# Point defects in crystals that contain iron compared by maximum atomic spin moment and distance to the site's neighbours

We use GPAW to calculate, with PBEsol, the maximum atomic spin moment and distance to the site's neighbours of 12 point defects in crystals that contain iron. The table collects the results.

```
crystal   crystal structure                                          defect  max. spin moment of an atom (μB)  mean distance to neighbours (Å)
TiFeO3                  R-3                                          25% Mn                             3.561                            1.943
FePd                   R-3m                                          25% Mn                             3.393                            2.678
FeNiPdPt               Pmmm                                          25% Ga                             3.079                            2.674
TiFe2              P6_3/mmc                                        8.33% Mn                             2.853                            2.742
Fe5Co4Pt             P4/mmm                                          25% Ni                             2.792                            2.595
Fe9Co7                Pm-3m                                        11.1% Mn                             2.700                            2.437
FeCo4Ni                P3m1  25% Ga, +1% biaxial strain in the (0001) plane                             2.304                            2.502
FeW3                  Fm-3m                      Ru-doped, cell of 32 atoms                             1.828                            2.667
LuFe2           cubic Laves                                          25% Ta                             1.757                            2.895
Ga3Fe              P4_2/mnm                                          25% Mn                             0.831                            2.454
Al2Fe                I4/mmm                                          20% Ag                             0.346                            2.640
TiFe              CsCl type                                        12.5% Co                             0.302                            2.536
```

In this table, the maximum atomic spin moment and the distance to the site's neighbours show no clear relation. The maximum atomic spin moment ranges from 0.302 μB for TiFe with 12.5% Co to 3.561 μB for TiFeO3 with 25% Mn.